# Table of surface energy and density of states near the Fermi level: films that contain molybdenum

I used GPAW 26.7.0 with r2SCAN to calculate the surface energy and density of states near the Fermi level of the 9 films that contain molybdenum in this table.

```
crystal          crystal structure    film  surface energy (J/m²)  DOS within 0.2 eV of the Fermi level (states/eV per atom)
TaW2Mo2(100)                  C2/m   6.5 Å                   3.72                                                        0.9
W5Mo(010)                     Cmmm   6.7 Å                   3.51                                                        0.8
Ti2WMoC4(010)                 C2/m   7.6 Å                   3.20                                                        0.5
TiMoN(110)                  I4_1md   5.9 Å                   2.82                                                        0.9
ZrIr2MoSi2(100)             Pmn2_1   5.7 Å                   2.71                                                        0.7
HfMoN2(11-20)                P-6m2   7.3 Å                   2.37                                                        0.6
MoP2(010)                   Cmc2_1  16.7 Å                   1.36                                                        0.2
MoAs2(100)                    C2/m  11.8 Å                   1.20                                                        0.5
MoAsP(010)                  Cmc2_1  22.9 Å                   1.07                                                        0.2
```

On the whole, the density of states near the Fermi level is higher where the surface energy is higher. I note Ti2WMoC4(010) against ZrIr2MoSi2(100) as an exception: the surface energy is 3.20 J/m² vs. 2.71 J/m², so the surface energy of Ti2WMoC4(010) is higher, while its density of states near the Fermi level, 0.5 states/eV per atom, is lower than the 0.7 states/eV per atom I get for ZrIr2MoSi2(100).